The numbers below are calculated, not measured. They give densities of states near the Fermi level for 16 crystals of space group P4/nmm, from r2SCAN runs in VASP. The structures were relaxed with PBEsol before these calculations. I didn't calculate the mean atomic mass. It's taken from the formula of each crystal.

| crystal | mean atomic mass (u) | DOS within 0.2 eV of the Fermi level (states/eV per atom) |
|---|---|---|
| KVAs | 55 | 0.88 |
| MnFe | 55 | 0.87 |
| CeMnSbO | 83 | 0.75 |
| LaPdSb2 | 122 | 0.63 |
| SrNi2As2 | 71 | 0.62 |
| LaMnSi | 74 | 0.62 |
| SrPt2As2 | 126 | 0.55 |
| SrPd2As2 | 90 | 0.47 |
| LaCoSi | 75 | 0.45 |
| CaLiSi | 25 | 0.43 |
| Au2Sb | 172 | 0.43 |
| MoSbN | 77 | 0.26 |
| LaCoAsO | 72 | 0.26 |
| AlAuTeSe | 108 | 0.21 |
| NbSiAs | 65 | 0.17 |
| ZrHfC2 | 73 | 0.12 |

- The highest density of states near the Fermi level in the table belongs to KVAs (0.88 states/eV per atom). The lowest belongs to ZrHfC2 (0.12 states/eV per atom).
- There is no clear trend between mean atomic mass and density of states near the Fermi level in these crystals.
- In SrNi2As2 0.62 states/eV per atom, SrPd2As2 0.47 states/eV per atom, SrPt2As2 0.55 states/eV per atom, one element is replaced by the next one down its group. The density of states near the Fermi level goes up at some steps and down at others.